This table brings together the mean nearest-neighbour distance, effective electron mass and band gap of 10 crystals that contain iodine. The numbers come from calculations with LDA in GPAW 26.7.0. The mean atomic mass in the table is not a calculated result but follows directly from each formula.

```
crystal               structure  mean nearest-neighbour distance (Å)  electron mass (mₑ)  band gap (eV)  mean atomic mass (u)
LiI                   rock salt                                2.911               0.576          4.285                  66.9
CsKHI                      P4mm                                2.915               0.655          2.744                  75.0
BiIO                     P4/nmm                                2.650               0.262          1.521                 117.3
CsPbI3         cubic perovskite                                3.319               0.126          0.928                 144.2
Mg2PI                      R-3m                                2.703               0.258          0.746                  51.6
Pb4ICl7                      Pm                                2.871               0.562          2.913                 100.3
Cs4GeSnPb2I12                Pm                                3.189               0.493          1.835                 133.0
K4I2BrCl                     Cm                                3.173               0.339          3.795                  65.7
LiIO3                      P6_3                                1.908               0.583          2.630                  36.4
InTl2I3                    Cmmm                                3.504               0.253          0.551                 150.7
```

- As a rule, though not without exceptions, a crystal with a larger effective electron mass in this table also has a larger band gap.
- Not every crystal fits, though. LiIO3 has an effective electron mass of 0.583 mₑ against 0.339 mₑ for K4I2BrCl, but its band gap, at 2.630 eV, is smaller than the 3.795 eV of K4I2BrCl.
- CsKHI and LiI break the pattern as well: CsKHI has the larger effective electron mass (0.655 mₑ against 0.576 mₑ), yet its band gap is smaller than that of LiI (2.744 eV against 4.285 eV).
- The effective electron mass hardly separates LiI from LiIO3 (0.576 mₑ against 0.583 mₑ), while the band gap does, at 4.285 eV and 2.630 eV.

LDA tends to underestimate band gaps compared with measurement.